Calculated band gap and effective electron mass are given for 6 crystals of three elements. The calculations were done with WC in Quantum ESPRESSO 7.5. For the structures, an earlier relaxation with PBE was used. Unlike the other columns, the mean atomic mass is taken from the formula. No calculation is needed for it.

| crystal | structure | mean atomic mass (u) | band gap (eV) | electron mass (mₑ) |
|---|---|---|---|---|
| YScO3 | R-3c | 36.4 | 3.71 | 0.6 |
| YGaO3 | R-3c | 41.3 | 3.62 | 0.5 |
| ZrTi3O8 | C222 | 30.2 | 2.23 | 0.7 |
| MgCd3S4 | P-43m | 61.2 | 1.38 | 0.2 |
| MgSiAs2 | Pna2_1 | 50.6 | 1.30 | 0.4 |
| In2CdS4 | spinel | 67.2 | 0.86 | 0.1 |

- The band gap ranges from 0.86 eV for In2CdS4 to 3.71 eV for YScO3.
- When the crystals are compared, a larger band gap is usually matched by a lower mean atomic mass.
- Against this tendency, the mean atomic mass of YScO3 (36.4 u) is higher than that of ZrTi3O8 (30.2 u), although YScO3 has a larger band gap (3.71 eV against 2.23 eV).
- Averaged over the 3 crystals that contain oxygen, the band gap is 3.19 eV. Averaged over the others, it is 1.18 eV.